# Point defects in crystals that contain oxygen: maximum gap near the Fermi level and maximum atomic spin moment

Table of maximum gap near the Fermi level and maximum atomic spin moment for 16 point defects in crystals that contain oxygen. The calculations were done in the unnamed plane-wave code with r2SCAN+D3(BJ). The structures used here were relaxed with PBEsol first.

| crystal | crystal structure | defect | max. gap near the Fermi level (eV) | max. spin moment of an atom (μB) |
|---|---|---|---|---|
| Si2N2O | Cmc2_1 | N vacancy, cell of 29 atoms | 1.9 | 0.055 |
| SiGeSn2O8 | P2 | In-doped, cell of 48 atoms | 2.6 | 0.105 |
| Sr2ZrTiO6 | I4/m | Sr vacancy, cell of 39 atoms | 3.1 | 0.110 |
| LiTaO3 | R3c | Ti-doped, cell of 40 atoms | 3.9 | 0.137 |
| Sc3AlO6 | R3 | F interstitial, cell of 41 atoms | 4.6 | 0.152 |
| Mg2HfSiO6 | R3 | Sb-doped, cell of 40 atoms | 2.5 | 0.155 |
| SiGeO4 | C222_1 | Al-doped, cell of 24 atoms | 4.8 | 0.175 |
| ThHfSi2O8 | I-4m2 | F-doped, cell of 36 atoms | 4.5 | 0.233 |
| YNbO4 | P2/c | H interstitial, cell of 25 atoms | 3.6 | 0.299 |
| Mg3Zn2O5 | R-3m | N-doped, cell of 40 atoms | 2.7 | 0.476 |
| Al3GaO6 | Cm | N-doped, cell of 30 atoms | 2.6 | 0.610 |
| ScAl3O6 | Cm | Al vacancy (site 2 of 3), cell of 29 atoms | 4.2 | 0.625 |
| LaGaO3 | Imma | Ti-doped, cell of 30 atoms | 2.7 | 0.709 |
| HfO2 | P2_1/c | Hf vacancy, cell of 23 atoms | 3.6 | 0.753 |
| ZrTiO4 | Pmma | Ti vacancy, cell of 47 atoms | 1.5 | 0.825 |
| Y2SiGeO7 | Cm | Si vacancy, cell of 54 atoms | 2.9 | 1.091 |

Maximum atomic spin moment and maximum gap near the Fermi level look unrelated in this set, at least as far as we can tell from the table. The maximum gap near the Fermi level runs from 1.5 eV for the Ti vacancy in ZrTiO4 up to 4.8 eV for Al-doped SiGeO4.